## Distance to the site's neighbours and change in volume per atom of point defects in crystals that contain selenium

Calculated with HSE06 in VASP, the distance to the site's neighbours and change in volume per atom of 15 point defects in crystals that contain selenium are listed here.

| crystal | crystal structure | defect | mean distance to neighbours (Å) | change in volume (%) |
|---|---|---|---|---|
| ScZrAgSe4 | Imma | N-doped, cell of 56 atoms | 2.1405 | -1.99 |
| ScInSe2 | R3m | As-doped, cell of 52 atoms | 2.7768 | -0.01 |
| PbSe2 | I4/mcm | Bi-doped, cell of 24 atoms | 3.1179 | -0.60 |
| SrCuSeF | P4/nmm | 25% Na | 2.3207 | -0.30 |
| ZnSe | zinc blende | Hg-doped, cell of 54 atoms | 2.6273 | 0.97 |
| Ga4SnSb2Se | I-42m | As-doped, cell of 40 atoms | 2.4893 | -1.19 |
| AlCdAsSe | R3m | Hg-doped, cell of 28 atoms | 2.6645 | 1.80 |
| Ga2CuAgTe2Se2 | C2 | 10% Zn | 2.5476 | -0.56 |
| Mo3Se4 | R-3 | Te-doped, cell of 28 atoms | 2.7181 | 0.50 |
| PbSe | rock salt | 12.5% Na | 3.0299 | -2.74 |
| BeSe | zinc blende | 3.7% I | 2.4999 | 1.07 |
| CdSe | rock salt | S-doped, cell of 54 atoms | 2.7786 | -0.43 |
| MgZnSe2 | Cm | Ni-doped, +0.8% biaxial strain in the (10-10) plane, cell of 32 atoms | 2.4632 | -0.28 |
| InAgSe2 | I-42d | S-doped, cell of 40 atoms | 2.5330 | -0.70 |
| Bi2SeO2 | I4/mmm | 25% Ga | 1.9001 | -0.34 |

The distance to the site's neighbours is largest for Bi-doped PbSe2 and smallest for Bi2SeO2 with 25% Ga. In these data, change in volume per atom does not follow distance to the site's neighbours in any clear way.